**Computed band gap and surface energy for films that contain sulfur**

I computed the band gap and surface energy for 11 films that contain sulfur with PBE, using VASP 6.6.1, and collect the results in the following table.

```
crystal            crystal structure    film  band gap (eV)  surface energy (J/m²)
Sr2SO(11-20)                    R-3m   4.0 Å           2.33                  0.509
Zn4CdSe4S(100)                  Imm2   4.1 Å           2.32                  0.239
Zn5TeSe2S2(11-20)                R3m   8.1 Å           1.83                  0.229
SnS2(110)                      I-42d   8.7 Å           1.57                  0.490
Cd2HgSeS2(11-20)                P3m1   6.4 Å           1.31                  0.278
Al2CS(11-20)                     R3m   6.9 Å           1.12                  1.170
Pb2SeS(110)                     P4mm  18.4 Å           1.01                  0.164
Ba2ScTaS6(11-20)                 R-3  10.6 Å           0.95                  0.436
GeSnTeS(010)                      Cm   8.4 Å           0.85                  0.203
Pb3SeS2(100)                    Imm2   6.5 Å           0.00                  0.491
Pb3Se2S(001)                    Immm   6.5 Å           0.00                  0.494
```

In this table Al2CS(11-20) has the highest surface energy, 1.170 J/m², and Pb2SeS(110) the lowest, 0.164 J/m². Knowing the band gap of a crystal in this table tells me little about its surface energy. Split into two groups, the table gives a mean surface energy of 0.316 J/m² for the 6 crystals that contain selenium and 0.562 J/m² for all others.